Mean nearest-neighbour distance and surface energy of films that contain magnesium

Calculations with PBE in Quantum ESPRESSO gave the mean nearest-neighbour distance and surface energy of 9 films that contain magnesium, which are collected in the table.

| crystal | crystal structure | film | mean nearest-neighbour distance (Å) | surface energy (J/m²) |
|---|---|---|---|---|
| MgZnO2(11-20) | P3m1 | 4.9 Å | 1.925 | 1.124 |
| MgZnCdO3(11-20) | P3m1 | 5.0 Å | 1.954 | 0.855 |
| Mg2ZnO3(001) | Immm | 18.1 Å | 2.089 | 1.993 |
| MgO(001) | rock salt | 12.8 Å | 2.121 | 0.886 |
| MgHf2IN3(110) | P4/mmm | 6.7 Å | 2.307 | 0.602 |
| MgRh(110) | CsCl type | 11.0 Å | 2.674 | 1.538 |
| MgCd4Te5(100) | Imm2 | 4.7 Å | 2.777 | 0.185 |
| MgCdTe2(11-20) | P3m1 | 7.0 Å | 2.782 | 0.244 |
| MgHg2(100) | I4/mmm | 5.9 Å | 2.963 | 0.460 |

A larger mean nearest-neighbour distance mostly goes together with a lower surface energy in this table. One departure from this concerns MgRh(110) and MgZnCdO3(11-20). Although the mean nearest-neighbour distance of MgRh(110) is larger, at 2.674 Å against 1.954 Å, its surface energy is higher, at 1.538 J/m² against 0.855 J/m². The surface energy ranges from 0.185 J/m² for MgCd4Te5(100) to 1.993 J/m² for Mg2ZnO3(001).